# Table of formation energy and volume per atom for crystals that contain carbon

The following table holds results for 11 crystals that contain carbon, namely their formation energy and volume per atom. These were computed with r2SCAN in VASP.

```
crystal            formation energy (eV/atom)  volume per atom (Å³)
NaSrCO3F (P-6m2)                       -2.511                 15.41
TiNb4CN4 (C2/m)                        -1.255                 10.63
Zr3HfC4 (C2/m)                         -1.097                 12.92
Hf2VC3 (P2/m)                          -0.861                 11.32
Lu3InC (Pm-3m)                         -0.733                 21.66
Ta2WC3 (P-3m1)                         -0.394                 10.89
Nb3W3C5 (Cm)                           -0.311                 11.69
SrHfB2C2 (P-3m1)                       -0.204                 10.41
Mo2SiC (R-3m)                          -0.060                 12.91
CrMoSiC (R3m)                          -0.008                 11.72
Ta2Ge2SnC (I-4m2)                       0.238                 21.53
```

For these crystals, the volume per atom does not follow the formation energy in any clear way. The largest volume per atom in the table belongs to Lu3InC (21.66 Å³), and the smallest to SrHfB2C2 (10.41 Å³).